Crystals of space group R-3c: density, volume per atom and band gap

The table covers 10 crystals of space group R-3c. Their density, volume per atom and band gap were obtained from calculations with LDA in VASP 6.6.1. Mean atomic masses are taken from the chemical formula, not calculated.

| crystal | density (g/cm³) | volume per atom (Å³) | band gap (eV) | mean atomic mass (u) |
|---|---|---|---|---|
| Al2Se3 | 4.834 | 19.986 | 1.32 | 58 |
| Cu2Cl3 | 4.583 | 16.917 | 0.00 | 47 |
| Sr3MgPtO6 | 6.726 | 12.977 | 2.74 | 53 |
| Sr3Mo2O9 | 5.701 | 12.458 | 2.68 | 43 |
| In2O3 | 7.410 | 12.443 | 1.27 | 56 |
| AgNO3 | 4.792 | 11.773 | 1.37 | 34 |
| Sc2O3 | 4.066 | 11.264 | 4.16 | 28 |
| Ti2O3 | 4.798 | 9.949 | 0.00 | 29 |
| Ga2O3 | 6.574 | 9.469 | 3.00 | 37 |
| Al2O3 | 4.043 | 8.376 | 6.37 | 20 |

The volume per atom follows the mean atomic mass in most cases: a higher mean atomic mass, a larger volume per atom. Compare In2O3 and Cu2Cl3: mean atomic mass 56 u and 47 u, volume per atom 12.443 Å³ and 16.917 Å³. Despite the higher mean atomic mass, In2O3 has the smaller volume per atom. Al2Se3 marks the upper end of the volume per atom range with 19.986 Å³, and Al2O3 the lower end with 8.376 Å³. In the series Al2O3 8.376 Å³, Ga2O3 9.469 Å³, In2O3 12.443 Å³, one element moves down its group, and the volume per atom rises at each step.

Band gaps from LDA typically fall below experimental values.